**Change in volume per atom and distance to the site's neighbours computed for point defects in crystals that contain antimony**

The following table gives calculated values of change in volume per atom and distance to the site's neighbours for 6 point defects in crystals that contain antimony. All calculations used rVV10 and were run in the unnamed code.

| crystal | crystal structure | defect | change in volume (%) | mean distance to neighbours (Å) |
|---|---|---|---|---|
| SnSb2Te4 | R-3m | 25% Ga | -1.72 | 3.14 |
| GeSb2Te4 | R3m | Tl-doped, cell of 28 atoms | 1.12 | 3.09 |
| Bi3SbTe5Se | Cm | Ge-doped, cell of 40 atoms | -0.83 | 3.07 |
| GaGe2SbTe4Se | P3m1 | Si-doped, cell of 36 atoms | -1.12 | 3.02 |
| Sb2Te3 | R-3m | Nb-doped, cell of 35 atoms | -0.77 | 2.91 |
| ScGe2SbTe5 | P3m1 | S-doped, cell of 36 atoms | -1.10 | 2.71 |

The largest distance to the site's neighbours in the table belongs to SnSb2Te4 with 25% Ga, with 3.14 Å. The smallest belongs to S-doped ScGe2SbTe5, with 2.71 Å. No clear trend connects the change in volume per atom with the distance to the site's neighbours for these crystals.